Survey of bulk modulus and band gap in crystals with the rock-salt structure that contain sulfur

This table brings together the bulk modulus and band gap of 8 crystals with the rock-salt structure that contain sulfur. The numbers come from calculations with LDA in Quantum ESPRESSO.

| crystal | bulk modulus (GPa) | band gap (eV) |
|---|---|---|
| ScS | 119.7 | 0.00 |
| YS | 111.3 | 0.00 |
| LaS | 96.3 | 0.00 |
| CdS | 92.6 | 0.00 |
| MgS | 83.3 | 2.65 |
| CaS | 67.9 | 1.97 |
| SrS | 58.6 | 2.14 |
| BaS | 51.1 | 1.88 |

Crystals with a higher bulk modulus mostly have a smaller band gap, though the trend is not strict. Compare MgS with BaS: the bulk modulus is higher for MgS (83.3 GPa against 51.1 GPa), while the band gap is larger (2.65 eV against 1.88 eV).